Maximum gap near the Fermi level, defect formation energy, outward shift of the neighbours and maximum atomic spin moment for a set of point defects in crystals that contain gallium

Calculations with PBEsol in the unnamed code provide the maximum gap near the Fermi level, defect formation energy, outward shift of the neighbours and maximum atomic spin moment of the 10 point defects in crystals that contain gallium shown in the table below.

| crystal | crystal structure | defect | max. gap near the Fermi level (eV) | defect formation energy (eV) | mean outward shift of neighbours (Å) | max. spin moment of an atom (μB) |
|---|---|---|---|---|---|---|
| Sc2GaIn2N5 | Cm | N vacancy (site 2 of 5), cell of 29 atoms | 1.3 | 2.5 | 0.00 | 0.0 |
| Cs2LiGaF6 | P-3m1 | F vacancy, cell of 29 atoms | 4.0 | 5.5 | 0.05 | 0.1 |
| YGaO3 | R32 | Ga vacancy, cell of 39 atoms | 3.3 | 8.0 | 0.19 | 0.2 |
| ScGaCu2O4 | P-3m1 | Ga vacancy, cell of 31 atoms | 1.7 | 6.6 | 0.18 | 0.2 |
| GaInCu2O4 | C2/m | In vacancy, cell of 31 atoms | 0.9 | 4.8 | 0.16 | 0.2 |
| Sc2Zn2GaInO8 | Cm | Sc vacancy (site 2 of 2), cell of 27 atoms | 1.7 | 11.7 | 0.27 | 0.3 |
| ScAlGa2O6 | R3 | Al vacancy, cell of 39 atoms | 3.6 | 12.1 | 0.23 | 0.4 |
| GaAlN2 | Cm | Ga vacancy (site 1 of 3), cell of 35 atoms | 2.2 | 7.7 | 0.16 | 0.4 |
| Mg2Al3GaO8 | R-3m | Al vacancy, cell of 27 atoms | 3.7 | 12.1 | 0.19 | 0.5 |
| Al2GaInN4 | Pmm2 | Ga vacancy, cell of 31 atoms | 1.0 | 7.5 | 0.18 | 0.5 |

A mean defect formation energy of 9.2 eV is found for the 6 crystals that contain oxygen, as against 5.8 eV for the rest of the table. The table shows a broad tendency for the outward shift of the neighbours to follow the defect formation energy: where the defect formation energy is higher, the outward shift of the neighbours is usually larger too. The Ga vacancy in GaAlN2 departs from this trend. Its defect formation energy is higher than that of the Ga vacancy in ScGaCu2O4 (7.7 eV against 6.6 eV), yet its outward shift of the neighbours is smaller (0.16 Å against 0.18 Å). All defects are taken to be neutral. Their energies are given for atoms exchanged with the pure elements.